Carbon interstitials in crystals that contain nitrogen: calculated maximum shift of a host atom and density of states near the Fermi level

The table that follows reports the maximum shift of a host atom and density of states near the Fermi level of 17 carbon interstitials in crystals that contain nitrogen, each calculated with r2SCAN in the unnamed plane-wave code.

```
crystal    crystal structure                            defect  max. shift of a host atom (Å)  DOS within 0.4 eV of the Fermi level (states/eV per atom)
Hf2InN              P6_3/mmc  C interstitial, cell of 33 atoms                          2.222                                                      0.322
HfN                rock salt  C interstitial, cell of 33 atoms                          1.389                                                      0.261
ZrN                rock salt  C interstitial, cell of 33 atoms                          1.372                                                      0.288
Hf2CN                   C2/m  C interstitial, cell of 33 atoms                          1.332                                                      0.188
Hf5TaCN5                P3m1  C interstitial, cell of 37 atoms                          0.709                                                      0.245
Nb2MoN3                 Cmcm  C interstitial, cell of 37 atoms                          0.693                                                      0.288
TaWMoN3                   R3  C interstitial, cell of 25 atoms                          0.665                                                      0.385
PaN                rock salt  C interstitial, cell of 33 atoms                          0.647                                                      0.702
Ti6CN5                  C2/m  C interstitial, cell of 25 atoms                          0.603                                                      0.382
RuWN2                   P3m1  C interstitial, cell of 33 atoms                          0.548                                                      0.426
Ti4C3N                 Pm-3m  C interstitial, cell of 33 atoms                          0.430                                                      0.248
ZrHf2NbN4               Cmmm  C interstitial, cell of 33 atoms                          0.338                                                      0.308
Zr2CN                 P4/mmm  C interstitial, cell of 33 atoms                          0.312                                                      0.241
WMoN2                   P3m1  C interstitial, cell of 33 atoms                          0.263                                                      0.338
Nb3CN2                  Amm2  C interstitial, cell of 31 atoms                          0.193                                                      0.233
Nb5C2N3                   Cm  C interstitial, cell of 31 atoms                          0.159                                                      0.261
Zr3CN                    R-3  C interstitial, cell of 31 atoms                          0.141                                                      0.487
```

The data give no clear sign that the density of states near the Fermi level depends on the maximum shift of a host atom in this set. The mean maximum shift of a host atom is 1.198 Å among the 5 crystals that contain hafnium and 0.502 Å among the rest.